We report the maximum gap near the Fermi level and substitution energy of 9 bromine-doped crystals that contain selenium. All values were obtained from PBE+D3(BJ) calculations performed with GPAW.

\begin{tabular}{lrrrr}
\hline
crystal & crystal structure & defect & max. gap near the Fermi level (eV) & substitution energy (eV) \\
\hline
SnSeS & P3m1 & Br-doped, cell of 27 atoms & 0.77 & -0.149 \\
Sn4SeS7 & Cm & Br-doped, cell of 24 atoms & 0.86 & 0.006 \\
Mo2TeSe3 & P3m1 & Br-doped, −3\% biaxial strain in the (0001) plane, cell of 24 atoms & 0.33 & 0.987 \\
Ga4Se3S & P3m1 & Br-doped, cell of 32 atoms & 0.71 & 1.033 \\
WMoTe2Se2 & P3m1 & Br-doped, cell of 24 atoms & 0.51 & 1.098 \\
WMo2Se3S3 & Cm & Br-doped, cell of 27 atoms & 0.60 & 1.124 \\
WMo3Se2S6 & P3m1 & Br-doped, cell of 36 atoms & 0.43 & 1.214 \\
WMoSe4 & P-3m1 & Br-doped, cell of 36 atoms & 0.42 & 1.285 \\
Mo4TeSeS6 & Pm & Br-doped, cell of 24 atoms & 0.30 & 1.399 \\
\hline
\end{tabular}

In general, the maximum gap near the Fermi level is smaller where the substitution energy is higher, although the relation is not strict. A counterexample is given by Br-doped WMo2Se3S3 and Br-doped Mo2TeSe3. With a substitution energy of 1.124 eV, Br-doped WMo2Se3S3 exceeds Br-doped Mo2TeSe3 (0.987 eV) in this respect, but its maximum gap near the Fermi level, 0.60 eV, is larger than the 0.33 eV found for Br-doped Mo2TeSe3. Crystals that contain molybdenum, 6 in number, show a mean substitution energy of 1.185 eV, whereas the others show a mean of 0.297 eV. The highest substitution energy in the table, 1.399 eV, belongs to Br-doped Mo4TeSeS6, and the lowest, -0.149 eV, to Br-doped SnSeS. Only neutral defects are treated, and the energies are referenced to the pure elements as the source and sink of exchanged atoms.